### A table of calculated transverse speed of sound and Young's modulus for crystals of four elements

Using UPET 0.3.1 and PET-OMat-S, we determined the transverse speed of sound and Young's modulus of 9 crystals of four elements. The table summarizes these results.

\begin{tabular}{lrrr}
\hline
crystal & structure & transverse speed of sound (km/s) & Young's modulus (GPa) \\
\hline
CaY2TeSe3 & Pm & 2.3 & 60.8 \\
TaNb4W8Mo & Amm2 & 2.4 & 237.2 \\
Co2NiSn2S2 & C2/m & 2.6 & 118.6 \\
MnCoNi3Pt3 & P-4m2 & 2.4 & 214.5 \\
MnNiTeSe & P3m1 & 1.6 & 51.1 \\
ScAl2In2N5 & C2/m & 4.4 & 287.7 \\
Be3Cd3TeS5 & P3m1 & 2.1 & 48.6 \\
NbVCrN3 & P-62c & 4.4 & 331.7 \\
HfTi3Si4Ge4 & C2 & 3.7 & 209.3 \\
\hline
\end{tabular}

A higher Young's modulus was, as a rule, accompanied by a higher transverse speed of sound. The comparison of TaNb4W8Mo with HfTi3Si4Ge4 ran counter to this: a Young's modulus of 237.2 GPa against 209.3 GPa came with a transverse speed of sound of 2.4 km/s against 3.7 km/s, so the transverse speed of sound of TaNb4W8Mo was lower. For the 3 crystals that contain tellurium, the mean transverse speed of sound came to 2.0 km/s. For the remaining crystals it came to 3.3 km/s.